# Computed elastic constant C13, longitudinal speed of sound and elastic constant C33 of crystals of three elements

The following table covers 10 crystals of three elements and gives their elastic constant C13, longitudinal speed of sound and elastic constant C33 as calculated with PET-OMAD-S in UPET 0.3.1.

```
crystal            C13 (GPa)  longitudinal speed of sound (km/s)  C33 (GPa)
HfMo2N3 (P-3m1)          270                                 6.5     410.00
TiRu6W (P4/mmm)          222                                 6.0     381.27
TiTaN (P31m)             151                                 6.0     376.59
In6PN5 (P31m)             75                                 5.2     200.05
In4AsP3 (I-42m)           49                                 4.5      87.63
Al3BAs4 (R3m)             41                                 5.7     165.87
ScB2C2 (P4/mbm)           28                                10.1     225.86
GaB12C2 (R-3m)            17                                11.7     524.70
Li6GaCu (P-6m2)           10                                 4.0      63.21
Sn5Te4Se (I4/mmm)          8                                 3.4     127.10
```

A higher longitudinal speed of sound usually goes with a higher elastic constant C33 in this set. One exception is ScB2C2 compared with TiRu6W. Its longitudinal speed of sound is higher (10.1 km/s against 6.0 km/s), while its elastic constant C33 is lower (225.86 GPa against 381.27 GPa). At 11.7 km/s, the longitudinal speed of sound of GaB12C2 is the highest in the set. Sn5Te4Se has the lowest, 3.4 km/s.